Using PBEsol in VASP 6.6.1, I worked out the formation energy and lattice parameter a for 6 crystals of space group Pm-3m that contain ruthenium, and these calculated values make up the table below. The column for mean atomic mass follows from the formula alone and did not need any calculation.

```
crystal    formation energy (eV/atom)  mean atomic mass (u)   a (Å)
Al8Pt7Ru                        -0.92                   105  6.0925
Al8Pt5Ru3                       -0.90                    93  6.0319
Al8Pt3Ru5                       -0.88                    82  5.9813
CoRu3Si8                        -0.38                    49  5.5495
NiRu3Si8                        -0.38                    49  5.5628
Co3RuSi8                        -0.51                    42  5.3938
```

The lattice parameter a is largest for Al8Pt7Ru, at 6.0925 Å, and smallest for Co3RuSi8, at 5.3938 Å. There is a general tendency for the lattice parameter a to be larger where the mean atomic mass is higher. For the 3 crystals that contain silicon, the average lattice parameter a comes to 5.5020 Å, against 6.0352 Å for the remaining crystals.